Calculated shear modulus, density, longitudinal speed of sound and transverse speed of sound for a set of crystals of space group Cm

The table below lists the shear modulus, density, longitudinal speed of sound and transverse speed of sound of 12 crystals of space group Cm, calculated with PET-OMat-S in UPET.

```
crystal        shear modulus (GPa)  density (g/cm³)  longitudinal speed of sound (km/s)  transverse speed of sound (km/s)
Al2GaSbP2                    39.49              3.6                                 5.7                             3.309
K3Na3Cu6As4                  10.88              3.9                                 3.1                             1.661
Al2Ga3Sb2As2P                35.21              4.5                                 4.8                             2.802
NaLi3Ge8N12                  83.37              4.7                                 7.1                             4.223
Cd5PbS6                      11.74              4.8                                 3.6                             1.562
CoNiRu2Si8                   55.41              5.4                                 6.6                             3.195
ZnCdCu2O4                    20.70              5.9                                 4.8                             1.880
MgZnPb2Te4                   12.54              6.0                                 2.8                             1.441
Ge6SnPbTe8                   17.75              6.2                                 3.0                             1.696
Ag4TeSeS4                    17.12              6.3                                 3.7                             1.652
Nb3WC2                      100.94              9.7                                 6.1                             3.222
Hf5P2CN2                    102.88             11.4                                 5.2                             3.001
```

MgZnPb2Te4 and NaLi3Ge8N12 mark the lower and upper limits of the longitudinal speed of sound, with 2.8 km/s and 7.1 km/s respectively. Crystals with a higher transverse speed of sound tend to have a higher longitudinal speed of sound as well, though not without exceptions. Compare Al2GaSbP2 and CoNiRu2Si8. The transverse speed of sound of Al2GaSbP2 (3.309 km/s) is higher than that of CoNiRu2Si8 (3.195 km/s), but the longitudinal speed of sound of Al2GaSbP2 (5.7 km/s) is lower than that of CoNiRu2Si8 (6.6 km/s). The tendency fails for Ge6SnPbTe8 and Cd5PbS6 as well. Although Ge6SnPbTe8 is the one with the higher transverse speed of sound, at 1.696 km/s versus 1.562 km/s, its longitudinal speed of sound of 3.0 km/s is lower than the 3.6 km/s of Cd5PbS6. Averaged over the 3 crystals that contain lead, the longitudinal speed of sound is 3.1 km/s. For the remaining crystals the mean is 5.2 km/s.